# Electron affinity, ionisation energy and band gap of films with (001) faces that contain germanium

The table lists the electron affinity, ionisation energy and band gap of 6 films with (001) faces that contain germanium, all calculated with LDA in CP2K 2026.2. The crystal structures rest on a relaxation with PBEsol, carried out before the present calculations.

| crystal | crystal structure | film | electron affinity (eV) | ionisation energy (eV) | band gap (eV) |
|---|---|---|---|---|---|
| SiGe(001) | C2/m | 20.1 Å, H-capped | 3.54 | 4.3 | 0.8 |
| PbGeO3(001) | C2/m | 6.7 Å | 4.32 | 6.1 | 1.8 |
| Ge(001) | P4_32_12 | 10.5 Å, H-capped | 3.53 | 4.7 | 1.2 |
| SiGeN2O(001) | P2_1 | 9.6 Å | 4.09 | 6.8 | 2.7 |
| SiGeO4(001) | P2_1 | 7.0 Å | 5.50 | 8.2 | 2.7 |
| TiGe2O6(001) | C2 | 17.3 Å | 4.68 | 8.5 | 3.8 |

As a rule, the crystals with the higher ionisation energy also show the larger electron affinity. Compare Ge(001) with SiGe(001): the ionisation energy of Ge(001), 4.7 eV, exceeds that of SiGe(001), 4.3 eV, yet the electron affinity of Ge(001), 3.53 eV, is smaller than the 3.54 eV of SiGe(001). Ge(001) has the smallest electron affinity of the set and SiGeO4(001) the largest, with 3.53 eV and 5.50 eV.